The table gives gap between filled and empty levels and maximum atomic spin moment of 10 point defects in crystals that contain chlorine. These are calculated values, obtained with LDA in GPAW 26.7.0. All geometries come from a prior relaxation with r2SCAN.

```
crystal    crystal structure                               defect  gap between filled and empty levels (eV)  max. spin moment of an atom (μB)
Cs3P2Cl9               P-3m1          P vacancy, cell of 27 atoms                                     0.000                             0.136
Na4AgCl5                Immm           Te-doped, cell of 30 atoms                                     0.035                             0.196
CdHClO                P6_3mc            N-doped, cell of 32 atoms                                     0.000                             0.223
K3I2Cl                 P-3m1           Te-doped, cell of 24 atoms                                     0.000                             0.334
Hg3S2Cl2               I2_13                             12.5% Se                                     0.304                             0.303
LiCl               rock salt           Zn-doped, cell of 54 atoms                                     0.167                             0.418
Ba2TlPCl2              P-6m2  Tl-on-Ba antisite, cell of 24 atoms                                     0.027                             0.060
CaCl2                   Pnnm    Cl interstitial, cell of 25 atoms                                     0.341                             0.241
CsClO3                P2_1/m                               25% Se                                     0.594                             0.144
K2PtCl4               P4/mmm           Sb-doped, cell of 28 atoms                                     0.445                             0.294
```

In this table the maximum atomic spin moment and the gap between filled and empty levels show no clear relation.